Below are the density, mean nearest-neighbour distance and formation energy of 7 crystals that contain copper, each obtained from a MACE-MPA-0 calculation in MACE.

```
crystal   structure  density (g/cm³)  mean nearest-neighbour distance (Å)  formation energy (eV/atom)
TiCuSn       P6_3mc            7.441                                 2.63                       −0.22
Mg3CdCu8      P-4m2            6.560                                 2.62                       −0.12
NiCu2          Immm            8.871                                 2.53                        0.03
CoCu3          Pmmm            8.859                                 2.50                        0.12
Co2NiCu2       Imm2            8.910                                 2.47                        0.12
Co5Cu            Cm            8.952                                 2.46                        0.07
AlCuSe2         R3m            4.608                                 2.38                       −0.56
```

A higher density mostly goes with a higher formation energy in this table. Compare Co5Cu and CoCu3: density 8.952 g/cm³ against 8.859 g/cm³, formation energy 0.07 eV/atom against 0.12 eV/atom. Despite the higher density, Co5Cu has the lower formation energy. Of the listed crystals, 3 contain cobalt. Their mean formation energy is 0.10 eV/atom, against −0.22 eV/atom for the remainder.